Below are calculated values of the density and volume per atom for 13 crystals of space group C2 that contain tellurium, obtained with MACE-MPA-0 in MACE. The mean atomic mass listed in the table is taken from the formula rather than from the calculations.

| crystal | density (g/cm³) | volume per atom (Å³) | mean atomic mass (u) |
|---|---|---|---|
| Zn6Te5Se | 5.34 | 28.7 | 92.4 |
| Si3TeO8 | 2.86 | 16.4 | 28.3 |
| MgZnCd2Hg2Te6 | 5.80 | 35.3 | 123.4 |
| Li2Ga2TeS3 | 3.43 | 22.8 | 47.1 |
| CsCrAs2Te7 | 4.56 | 40.7 | 111.6 |
| Sn4Pb6Te6SeS3 | 6.99 | 31.6 | 132.9 |
| AlGaCu2Te2Se2 | 5.22 | 25.3 | 79.6 |
| Si2TeO3 | 3.37 | 19.0 | 38.6 |
| Ga2Ag2TeSe3 | 5.49 | 27.2 | 90.0 |
| CsVAs2Te7 | 4.53 | 40.9 | 111.5 |
| Rb3KPd6Te8 | 5.69 | 31.7 | 108.6 |
| Ga2Cu2Te3S | 5.47 | 25.9 | 85.2 |
| CdHg2Te3 | 7.36 | 33.7 | 149.4 |

Of all the crystals listed, CdHg2Te3 has the highest density (7.36 g/cm³) and Si3TeO8 the lowest (2.86 g/cm³). The density and the mean atomic mass broadly rise together: a higher density usually comes with a higher mean atomic mass. Ga2Ag2TeSe3 and CsCrAs2Te7 go against this tendency: with a density of 5.49 g/cm³, Ga2Ag2TeSe3 exceeds CsCrAs2Te7 (4.56 g/cm³) in this respect, yet its mean atomic mass, 90.0 u, is lower than that of CsCrAs2Te7, 111.6 u. The lower density of CsCrAs2Te7 compared with Ga2Ag2TeSe3 comes from its larger volume per atom, 40.7 Å³ against 27.2 Å³. Since density is mean atomic mass over volume per atom, this more than makes up for the heavier atoms of CsCrAs2Te7.